Table of computed formation energy and minimum direct gap for crystals of space group P2_1/c

The following table presents the formation energy and minimum direct gap of 12 crystals of space group P2_1/c, as calculated with r2SCAN using the unnamed code.

```
crystal    formation energy (eV/atom)  minimum direct gap (eV)
RhP2                          −0.7416                    0.840
IrSnSe                        −0.4580                    1.023
TiGeO4                        −2.5291                    1.952
LiAgF4                        −1.8537                    2.027
WO3                           −2.3135                    2.082
ZrGeO4                        −2.6678                    3.199
Ca2SnO4                       −2.5512                    3.249
HfGeO4                        −2.7118                    3.326
ZrO2                          −3.7473                    4.202
ZrHfO4                        −3.7228                    4.280
La2ScInO6                     −3.3217                    4.808
MgSiO3                        −3.0686                    5.644
```

The highest formation energy in the table belongs to IrSnSe, with −0.4580 eV/atom. The lowest formation energy is that of ZrO2, with −3.7473 eV/atom. The table shows a tendency for the minimum direct gap to decrease as the formation energy increases, such that crystals with a higher formation energy mostly have a smaller minimum direct gap. A counterexample is provided by MgSiO3 and ZrO2. With a formation energy of −3.0686 eV/atom, MgSiO3 exceeds the −3.7473 eV/atom of ZrO2 in this respect, yet its minimum direct gap is larger: 5.644 eV, as opposed to 4.202 eV for ZrO2. For the crystals TiGeO4 −2.5291 eV/atom, ZrGeO4 −2.6678 eV/atom, HfGeO4 −2.7118 eV/atom, related by substitution of one element down a group of the periodic table, each step brings a decrease in the formation energy. On average, the formation energy is −2.9593 eV/atom for the 9 crystals that contain oxygen and −1.0178 eV/atom for the others.